**Crystals that contain aluminium: band gap, effective electron mass, density and mean nearest-neighbour distance**

Listed here are 11 crystals that contain aluminium together with their band gap, effective electron mass, density and mean nearest-neighbour distance. The calculations used PBE as implemented in VASP 6.6.1.

```
crystal                structure  band gap (eV)  electron mass (mₑ)  density (g/cm³)  mean nearest-neighbour distance (Å)
Lu3ScAl2Ga2O12                R3            4.2               0.430              7.3                                1.972
LaAlO3          cubic perovskite            3.5               0.576              6.4                                2.063
AlGa4In3O12                   R3            1.8               0.198              6.3                                1.980
LaNb2AlO8                     C2            2.5               2.537              5.6                                1.922
Al2In3BN6                   P3m1            0.5               0.115              5.4                                1.902
Al3In4BN8                     Cm            0.7               0.155              5.4                                1.892
Al5GaSb4As2                   Pm            0.8               0.075              4.2                                2.561
Al3Ga3As4P2               Pmn2_1            1.3               0.091              4.0                                2.438
Al3GaB2N6                     Cm            3.1               0.404              3.5                                1.698
ScAlN2                     P-4m2            2.2               0.635              3.3                                1.982
Al3BP4                        Cm            0.8               0.317              2.4                                2.192
```

LaNb2AlO8 and Al5GaSb4As2 mark the two ends of the range in effective electron mass, with 2.537 mₑ and 0.075 mₑ. As a rule, the entries with a larger effective electron mass are also those with a larger band gap.

Compare LaNb2AlO8 with Lu3ScAl2Ga2O12. LaNb2AlO8 has the larger effective electron mass, 2.537 mₑ against 0.430 mₑ, and still its band gap of 2.5 eV is smaller than the 4.2 eV of Lu3ScAl2Ga2O12. The 4 crystals that contain oxygen have a mean effective electron mass of 0.935 mₑ, the others one of 0.256 mₑ.